For 11 crystals of space group I4mm that contain oxygen, the density, formation energy and mean nearest-neighbour distance were calculated with MACE-MPA-0 using MACE. The results are given in the table below. The values of mean atomic mass were taken from the formulas and were not part of the computed results.

| crystal | density (g/cm³) | formation energy (eV/atom) | mean nearest-neighbour distance (Å) | mean atomic mass (u) |
|---|---|---|---|---|
| ScBiTeO2 | 7.40 | −1.9155 | 2.414 | 82.7 |
| Ca3HfSnO7 | 5.24 | −2.8626 | 2.134 | 44.1 |
| SrZr2PbO6 | 6.31 | −2.9698 | 2.175 | 57.3 |
| RbKNb2O6 | 4.75 | −2.5605 | 2.120 | 40.6 |
| ScBiSeO2 | 7.04 | −2.0031 | 2.383 | 73.0 |
| Ca4BiAsO | 4.27 | −1.6553 | 2.627 | 65.7 |
| Na6PbO5 | 4.10 | −1.4019 | 2.269 | 35.4 |
| CaRuPbO4 | 7.17 | −1.6453 | 2.099 | 58.9 |
| BaSrCa2Sb2O | 4.53 | −1.6928 | 2.839 | 80.7 |
| CaGdCuO4 | 6.32 | −2.3524 | 2.053 | 46.4 |
| ScBiSO2 | 6.64 | −2.0080 | 2.346 | 63.6 |

Among these crystals, the mean nearest-neighbour distance reached its maximum of 2.839 Å for BaSrCa2Sb2O and its minimum of 2.053 Å for CaGdCuO4. When the crystals were compared pairwise, the one with the higher mean atomic mass usually also had the larger mean nearest-neighbour distance. An exception was CaRuPbO4, whose mean atomic mass of 58.9 u exceeded the 35.4 u of Na6PbO5, while its mean nearest-neighbour distance of 2.099 Å was smaller than the 2.269 Å of Na6PbO5.